### Calculated density of states near the Fermi level, formation energy and lattice parameter a of crystals of space group I4/mmm that contain carbon

We consider 9 crystals of space group I4/mmm that contain carbon. Their density of states near the Fermi level, formation energy and lattice parameter a were calculated at the PBE level with CP2K and are listed in the table.

| crystal | DOS within 0.2 eV of the Fermi level (states/eV per atom) | formation energy (eV/atom) | a (Å) |
|---|---|---|---|
| Sc2PC2 | 0.295 | -0.480 | 3.34 |
| LaNi2B2C | 0.388 | -0.438 | 3.80 |
| Sc2GaC2 | 0.407 | -0.433 | 3.35 |
| LaC2 | 0.313 | -0.184 | 3.96 |
| Nb2V3C5 | 0.550 | -0.465 | 3.06 |
| Zr3Nb2C5 | 0.301 | -0.789 | 3.28 |
| Hf2TiCN2 | 0.269 | -1.639 | 3.14 |
| Sc2BC2 | 0.383 | -0.637 | 3.33 |
| Sc2AlC2 | 0.525 | -0.486 | 3.32 |

In general, the lattice parameter a is larger where the formation energy is higher, with some exceptions. Compared with Sc2BC2, Nb2V3C5 has a higher formation energy (-0.465 eV/atom versus -0.637 eV/atom) but a lattice parameter a that is smaller (3.06 Å versus 3.33 Å), contrary to the general tendency. In the series Sc2BC2 3.33 Å, Sc2AlC2 3.32 Å, Sc2GaC2 3.35 Å, only one element changes, moving down a group of the periodic table, but the lattice parameter a does not change in one direction throughout. The lattice parameter a ranges from 3.06 Å for Nb2V3C5 to 3.96 Å for LaC2.